Films with (001) faces: calculated work function and surface energy

The work function and surface energy of 11 films with (001) faces were calculated with PBE in VASP 6.6.1, and the results are collected in the following table.

```
crystal	crystal structure	film	work function (eV)	surface energy (J/m²)
Al12Mo(001)	Im-3	11.4 Å	4.0	1.18
NbW2Si6(001)	C2/m	4.5 Å	4.8	2.12
LaAs(001)	rock salt	15.5 Å	3.7	0.56
HfTiN2(001)	Pmmn	18.7 Å	3.7	2.73
AuSb2(001)	Pa-3	10.2 Å	4.3	0.30
RhRuO4(001)	P2_1/c	10.3 Å	5.4	1.28
Fe(001)	Fd-3m	6.1 Å	4.0	2.53
Al3Ru2(001)	I4/mmm	21.5 Å	3.3	1.31
Ni3Au2Sn2(001)	C2/m	10.0 Å	4.4	0.95
PdGe(001)	Pnma	6.3 Å	4.4	1.14
HfTiSi4(001)	P2/c	6.1 Å	4.6	1.77
```

The surface energy does not follow the work function in any obvious way here.